# Mean nearest-neighbour distance and band gap for crystals that contain oxygen

This table collects 8 crystals that contain oxygen together with their mean nearest-neighbour distance and band gap. The values come from calculations with RPBE, run in VASP 6.6.1. You do not need a calculation for the mean atomic mass: it comes straight from the formula.

| crystal | mean nearest-neighbour distance (Å) | mean atomic mass (u) | band gap (eV) |
|---|---|---|---|
| CeO2 (fluorite) | 2.384 | 57.4 | 1.8 |
| BaSrZr2O6 (Fm-3m) | 2.293 | 50.3 | 3.2 |
| LaYTi2O6 (Fm-3m) | 2.142 | 42.0 | 0.0 |
| HfO2 (Pca2_1) | 2.076 | 70.2 | 4.4 |
| LaAlO3 (I4/mcm) | 2.055 | 42.8 | 3.6 |
| TiWO4 (Cmmm) | 2.006 | 49.3 | 0.0 |
| LuTaO4 (C2/c) | 1.974 | 70.0 | 4.1 |
| VInSi2O8 (I-4m2) | 1.723 | 29.2 | 1.0 |

There is a tendency here: a larger band gap usually goes along with a higher mean atomic mass. Here is one case that does not fit: the band gap is 3.6 eV for LaAlO3 and 1.8 eV for CeO2, while the mean atomic mass is 42.8 u for LaAlO3 and 57.4 u for CeO2, so LaAlO3 has the lower mean atomic mass of the two.

Band gaps from RPBE tend to come out smaller than measured values. Calculations of this kind say nothing about whether each of these crystals can be made, and some of them exist only on paper.